## Crystals of space group R-3m: effective electron mass, effective hole mass, minimum direct gap and volume per atom

The effective electron mass, effective hole mass, minimum direct gap and volume per atom of 9 crystals of space group R-3m are given in the table. All of them were obtained from calculations with PBE in CP2K. As a rule, PBE gives slightly too large volumes, and the densities are correspondingly a bit too low.

```
crystal     electron mass (mₑ)  hole mass (mₑ)  minimum direct gap (eV)  volume per atom (Å³)
KLuS2                      0.5           0.501                      3.2                 25.07
RbYS2                      0.5           0.566                      3.0                 27.59
ScAl6InN8                  0.7           0.692                      2.2                  9.39
AuAsO2                     0.4           1.346                      1.6                 14.91
Li6BiSb                    0.3           0.209                      1.2                 18.43
CsPt2Se3                   0.4           1.131                      1.0                 30.35
Y6ScInN8                   0.3           0.645                      0.9                 14.18
CaPb3Se2S2                 0.2           0.187                      0.7                 27.90
HfSn3S8                    0.4           1.027                      0.7                 24.40
```

The volume per atom is largest for CsPt2Se3 (30.35 Å³) and smallest for ScAl6InN8 (9.39 Å³). There is no clear pattern linking the volume per atom to the effective hole mass in these data. Averaged over the 4 crystals that contain sulfur, the volume per atom is 26.24 Å³. For the remaining crystals the mean is 17.45 Å³.